Computed volume per atom and formation energy, crystals of 5 elements

The data set covers 10 crystals of 5 elements. Their volume per atom and formation energy are computed values, from PET-OMAD-S+D3(BJ) calculations run in UPET.

| crystal | structure | volume per atom (Å³) | formation energy (eV/atom) |
|---|---|---|---|
| Bi2Sb2Te2Se3S | R3m | 26.77 | -0.2498 |
| AlGaInSbAs2 | C2 | 25.59 | -0.1480 |
| Al2Ga2Te2SeS | P3m1 | 25.12 | -0.3777 |
| GaAg2BTe2Se2 | C2 | 23.12 | -0.0464 |
| GaAg2BTeSe3 | P1 | 21.50 | -0.1206 |
| ZnCu2SnSeS3 | P1 | 19.51 | -0.4799 |
| Y3ScAl6In2N12 | P31m | 13.11 | -1.1794 |
| Y3Sc2Al6InN12 | P31m | 12.99 | -1.3293 |
| Zn4SiGeSn2N8 | P1 | 11.81 | -0.4143 |
| Sc2AlGaInN5 | Cm | 10.38 | -1.1591 |

The highest formation energy in the table belongs to GaAg2BTe2Se2 (-0.0464 eV/atom), and the lowest to Y3Sc2Al6InN12 (-1.3293 eV/atom). As a rule, though not without exception, a higher formation energy is accompanied by a larger volume per atom in this set. GaAg2BTe2Se2 and Bi2Sb2Te2Se3S go against this tendency. The formation energy of GaAg2BTe2Se2 is higher (-0.0464 eV/atom compared with -0.2498 eV/atom), but its volume per atom, at 23.12 Å³, is smaller than the 26.77 Å³ of Bi2Sb2Te2Se3S. The mean formation energy is -1.2226 eV/atom for the 3 crystals that contain scandium and -0.2624 eV/atom for those that do not.